For this exercise we calculated the bulk modulus and elastic constant C13 of 16 crystals of three elements with PBEsol+D3(BJ), using SIESTA, and collected the results in the table.

<table>
<tr><th>crystal</th><th>structure</th><th>bulk modulus (GPa)</th><th>C13 (GPa)</th></tr>
<tr><td>Ga2SeS</td><td>P-6m2</td><td>40.34</td><td>17.0</td></tr>
<tr><td>GaInSe2</td><td>R3m</td><td>36.49</td><td>18.2</td></tr>
<tr><td>GaInS2</td><td>R3m</td><td>40.93</td><td>18.6</td></tr>
<tr><td>In2SeS</td><td>R3m</td><td>35.84</td><td>20.2</td></tr>
<tr><td>GaInTe2</td><td>R3m</td><td>38.56</td><td>23.7</td></tr>
<tr><td>Cd2HgTe3</td><td>P3m1</td><td>50.15</td><td>37.5</td></tr>
<tr><td>MgZnSe2</td><td>P6_3mc</td><td>57.29</td><td>40.4</td></tr>
<tr><td>MgCdSe2</td><td>P-4m2</td><td>53.18</td><td>47.9</td></tr>
<tr><td>Ca2ZnN2</td><td>I4/mmm</td><td>101.72</td><td>48.8</td></tr>
<tr><td>In2AsP</td><td>P-4m2</td><td>63.84</td><td>51.1</td></tr>
<tr><td>Cd4HgSe5</td><td>I-4m2</td><td>57.01</td><td>52.0</td></tr>
<tr><td>MgGeN2</td><td>R3m</td><td>138.43</td><td>59.7</td></tr>
<tr><td>HgCdSe2</td><td>P-4m2</td><td>64.63</td><td>60.1</td></tr>
<tr><td>MgGeN2</td><td>P3m1</td><td>137.91</td><td>67.5</td></tr>
<tr><td>ZnHgSe2</td><td>P-4m2</td><td>74.57</td><td>70.2</td></tr>
<tr><td>CdSnO3</td><td>R32</td><td>154.93</td><td>103.0</td></tr>
</table>

The bulk modulus is highest for CdSnO3, at 154.93 GPa, and lowest for In2SeS, at 35.84 GPa. In most cases, the crystal with the higher elastic constant C13 also has the higher bulk modulus. The tendency does not hold for In2SeS and Ga2SeS. The elastic constant C13 of In2SeS is higher, 20.2 GPa against 17.0 GPa, but its bulk modulus, 35.84 GPa, is lower than that of Ga2SeS, 40.34 GPa. Split the table into the 3 crystals that contain nitrogen and the rest. The mean bulk modulus is 126.02 GPa in the first group and 59.06 GPa in the second.